Below are 9 point defects in crystals that contain antimony. Their outward shift of the neighbours and maximum shift of a host atom come from PBE calculations run in the unnamed code.

```
crystal,crystal structure,defect,mean outward shift of neighbours (Å),max. shift of a host atom (Å)
Al4Ga4Sb5As3,Cm,"Ga vacancy (site 2 of 4), cell of 31 atoms",-0.22,0.54
Ga4Sb2AsP,Pm,"P-on-Ga antisite (site 1 of 4), cell of 32 atoms",0.03,0.15
Sb2Te3,–,"Sb-on-Te antisite (3-fold site), sheet, cell of 45 atoms",-0.17,0.17
YMgBiSb,P4/nmm,"Sb vacancy, cell of 31 atoms",-0.09,0.29
Ag6SnSb,Pmm2,"Ag vacancy (site 1 of 4), cell of 31 atoms",-0.04,0.08
Ga3SbAs2,P3m1,"As vacancy (site 2 of 2), cell of 23 atoms",-0.32,1.14
Al4SbAs2P,P-42m,"As-on-Sb antisite, cell of 64 atoms",-0.14,0.14
NiSb,NiAs type,"Ni vacancy, cell of 47 atoms",-0.02,0.07
TaNb3Sb4,Pmm2,"Ta vacancy, cell of 31 atoms",-0.11,0.13
```

In most cases a crystal whose outward shift of the neighbours is larger than another's has a maximum shift of a host atom that is smaller. This does not hold for the P-on-Ga antisite in Ga4Sb2AsP against the Ag vacancy in Ag6SnSb. With 0.03 Å its outward shift of the neighbours is larger than the -0.04 Å of the Ag vacancy in Ag6SnSb, but its maximum shift of a host atom is larger: 0.15 Å compared with 0.08 Å. Averaged over the 3 crystals that contain gallium, the maximum shift of a host atom is 0.61 Å. Over the rest it is 0.15 Å. Of the crystals in the table, the As vacancy in Ga3SbAs2 has the largest maximum shift of a host atom, 1.14 Å, and the Ni vacancy in NiSb the smallest, 0.07 Å.